**The band gaps of crystals of space group P4/mmm that contain sulfur**

The table lists the band gaps of 6 crystals of space group P4/mmm that contain sulfur. The values were calculated with LDA in SIESTA 5.4.2. Before the calculations, all structures were relaxed with PBEsol. The mean atomic mass depends only on the formula. The calculations do not affect it.

| crystal | band gap (eV) | mean atomic mass (u) |
|---|---|---|
| Pb2SeS | 0.166 | 131 |
| CaPb3Se2S2 | 0.206 | 110 |
| ZnCoPb2S4 | 0.000 | 83 |
| CaSn3Se2S2 | 0.000 | 77 |
| CaGe3Se2S2 | 0.000 | 60 |
| CaMgS2 | 1.964 | 32 |

These crystals show no clear trend in the band gap with the mean atomic mass. LDA usually gives band gaps that are smaller than those found by measurement.